**Comparing Debye temperature, density and Young's modulus across crystals of two elements**

Below, the table shows the Debye temperature, density and Young's modulus of 13 crystals of two elements, as we calculate them with MACE-MPA-0 in MACE.

```
crystal   structure  elastic Debye temperature (K)  density (g/cm³)  Young's modulus (GPa)
Si9C5           R3m                            687              3.0                  177.5
Ni3Ge    Cu3Au type                            451              9.0                  219.4
GaFe5          Cmmm                            448              7.9                  199.5
WMo            Cmmm                            400             14.7                  351.8
InN        wurtzite                            369              6.6                  135.4
CuRu         P4/mmm                            342             10.5                  164.9
Ta2B      CdI2 type                            317             14.1                  206.8
Ge7Sn            Cm                            302              5.2                   94.0
ScPt3    Cu3Au type                            299             16.1                  218.8
GaPt3    Cu3Au type                            256             17.7                  174.0
NaBr      rock salt                            210              3.1                   28.4
ZrS2          I-42d                            178              2.8                   19.9
CaHg      CsCl type                            172              7.3                   45.1
```

Of all the crystals here, GaPt3 shows the highest density, at 17.7 g/cm³, while ZrS2 shows the lowest density, at 2.8 g/cm³. As a rule, the table shows a higher density for crystals whose Young's modulus is higher. Ni3Ge does not follow this trend. Its Young's modulus is higher than that of GaPt3 (219.4 GPa against 174.0 GPa), but its density is lower (9.0 g/cm³ against 17.7 g/cm³). The Young's modulus is almost the same for Ni3Ge (219.4 GPa) and ScPt3 (218.8 GPa). Their densities, 9.0 g/cm³ and 16.1 g/cm³, are clearly different.